## Calculated density of states near the Fermi level and defect formation energy of point defects in crystals that contain tin

The following table gives the density of states near the Fermi level and defect formation energy for 13 point defects in crystals that contain tin. Every entry is the result of a PBE+D3(BJ) calculation performed with GPAW.

| crystal | crystal structure | defect | DOS within 0.4 eV of the Fermi level (states/eV per atom) | defect formation energy (eV) |
|---|---|---|---|---|
| NbSnSeS3 | P3m1 | Nb interstitial, cell of 25 atoms | 0.539 | −0.323 |
| ZrSnTe4 | P3m1 | O interstitial, cell of 25 atoms | 0.419 | −2.649 |
| Sn2Te2SeS | P3m1 | Te vacancy (site 1 of 2), cell of 23 atoms | 0.406 | 0.662 |
| TiSnSe4 | P-3m1 | Ti-on-Sn antisite, cell of 24 atoms | 0.359 | −1.837 |
| ReMoSn2S8 | P3m1 | S vacancy (site 7 of 8), cell of 35 atoms | 0.327 | 1.224 |
| TiNbSnS6 | P3m1 | Ti-on-Sn antisite, cell of 36 atoms | 0.323 | −2.319 |
| TaSn3Se8 | P2/m | Ta-on-Sn antisite (site 1 of 2), cell of 24 atoms | 0.315 | −1.032 |
| TaSnS4 | P2/m | Ta vacancy, cell of 23 atoms | 0.267 | 4.666 |
| CuSn3O4 | P4mm | Cu vacancy, cell of 31 atoms | 0.229 | 0.512 |
| GeSnSe4 | P2/m | Se-on-Ge antisite, +1.5% biaxial strain in the (100) plane, cell of 24 atoms | 0.210 | 0.742 |
| NbSnS4 | P2/m | Sn vacancy, cell of 23 atoms | 0.171 | 2.202 |
| W2MoSnS8 | P3m1 | S vacancy (site 6 of 8), cell of 35 atoms | 0.166 | 3.558 |
| Mo3SnS8 | P-6m2 | S-on-Mo antisite (site 2 of 2), cell of 36 atoms | 0.153 | 5.136 |

The density of states near the Fermi level ranges from 0.153 states/eV per atom for the S-on-Mo antisite in Mo3SnS8 to 0.539 states/eV per atom for the Nb interstitial in NbSnSeS3. Looking down the table, I see that the crystals with a higher density of states near the Fermi level mostly show a lower defect formation energy. A counterexample: the Nb interstitial in NbSnSeS3 (density of states near the Fermi level 0.539 states/eV per atom, defect formation energy −0.323 eV) and the Ti-on-Sn antisite in TiNbSnS6 (density of states near the Fermi level 0.323 states/eV per atom, defect formation energy −2.319 eV). The density of states near the Fermi level of the Nb interstitial in NbSnSeS3 is higher, yet its defect formation energy is higher. I find the S vacancy in ReMoSn2S8 and the Ti-on-Sn antisite in TiNbSnS6 almost equal in density of states near the Fermi level (0.327 states/eV per atom and 0.323 states/eV per atom), yet far apart in defect formation energy (1.224 eV and −2.319 eV). The defects are neutral, and their energies are for atoms exchanged with the pure elements.